# Computed longitudinal speed of sound, density and linear thermal expansion coefficient at 300 K for a set of crystals that contain scandium

For 10 crystals that contain scandium, the longitudinal speed of sound, density and linear thermal expansion coefficient at 300 K were calculated with PBEsol in Quantum ESPRESSO 7.5, and the table gathers the results. One column stands apart: the mean atomic mass follows from the composition, not from the calculations.

| crystal | structure | mean atomic mass (u) | longitudinal speed of sound (km/s) | density (g/cm³) | linear thermal expansion at 300 K (×10⁻⁶/K) |
|---|---|---|---|---|---|
| Sc3PbC | Pm-3m | 70.82 | 5.803 | 6.4 | 8.6 |
| ScZrN2 | P4/mmm | 41.05 | 9.019 | 6.0 | 6.3 |
| ScTiN2 | P4/mmm | 30.21 | 10.156 | 5.0 | 7.4 |
| MgScB4 | Pmmm | 18.75 | 11.083 | 3.2 | 6.6 |
| ScIn3 | Cu3Au type | 97.35 | 3.728 | 7.3 | 18.8 |
| ScAlIn2 | P4/mmm | 75.39 | 4.499 | 6.2 | 17.1 |
| ScInSi2O7 | C2 | 29.81 | 7.753 | 4.2 | 2.2 |
| NaScS2 | R-3m | 33.02 | 6.118 | 2.8 | 16.7 |
| ScZrRu2 | P4/mmm | 84.58 | 5.812 | 8.6 | 7.4 |
| ScAuGe | half-Heusler | 104.85 | 4.383 | 8.8 | 9.9 |

The highest longitudinal speed of sound in the table belongs to MgScB4, at 11.083 km/s, and the lowest longitudinal speed of sound to ScIn3, at 3.728 km/s. As a rule, though not without exceptions, the longitudinal speed of sound is lower where the mean atomic mass is higher. One pair that goes against it is ScZrN2 and ScInSi2O7. Although ScZrN2 has the higher mean atomic mass, 41.05 u compared with 29.81 u, its longitudinal speed of sound of 9.019 km/s is higher than the 7.753 km/s of ScInSi2O7.